### Table of effective hole mass and formation energy for crystals of three elements

The following table holds calculated values of the effective hole mass and formation energy for 9 crystals of three elements. The calculations were done with r2SCAN in the unnamed plane-wave code.

```
crystal,hole mass (mₑ),formation energy (eV/atom)
Al4Sb3As (P-43m),0.2,-0.3356
ZnWN2 (P6_3/mmc),0.6,-0.4122
Al5Sb2P3 (R3m),0.3,-0.4711
Ag4BrCl3 (P-43m),0.8,-0.5722
Al5As4P (Imm2),0.3,-0.6538
CaSiAs2 (I-42d),0.3,-0.7031
Al2TeSe4 (I4/m),1.0,-0.7262
CdBi2O6 (Pmn2_1),2.5,-0.8941
LaTeF (P6_3mc),0.9,-2.8706
```

Of all crystals listed, Al4Sb3As has the highest formation energy, at -0.3356 eV/atom, and LaTeF the lowest, at -2.8706 eV/atom. A tendency can be seen for the formation energy to be lower where the effective hole mass is larger. An exception is seen with ZnWN2 and Al5As4P: ZnWN2 has the larger effective hole mass (0.6 mₑ against 0.3 mₑ), yet its formation energy (-0.4122 eV/atom) is higher than that of Al5As4P (-0.6538 eV/atom).